Computed distance to the site's neighbours and substitution energy for point defects in crystals that contain sulfur

The table below lists the calculated distance to the site's neighbours and substitution energy of 6 point defects in crystals that contain sulfur. All values were obtained with BEEF-vdW in VASP 6.6.1.

```
crystal    crystal structure                             defect  mean distance to neighbours (Å)  substitution energy (eV)
Cu3SbS4                I-42m         Bi-doped, cell of 32 atoms                             2.64                      0.16
Co5NiS8                F-43m         Cu-doped, cell of 56 atoms                             2.26                      0.23
ZrHfTaS6                   –  Br-doped, sheet, cell of 27 atoms                             2.86                      0.01
ZnCu2GeS4              I-42m         Ga-doped, cell of 40 atoms                             2.32                     -0.80
ZnS              zinc blende         Bi-doped, cell of 32 atoms                             2.65                      3.92
Cu2ZnSnS4                I-4         Bi-doped, cell of 40 atoms                             2.73                      2.35
```

No clear connection between the substitution energy and the distance to the site's neighbours emerges from these values. The substitution energy ranges from -0.80 eV for Ga-doped ZnCu2GeS4 up to 3.92 eV for Bi-doped ZnS.

The defect energies are for neutral defects, where atoms are exchanged with the pure elements.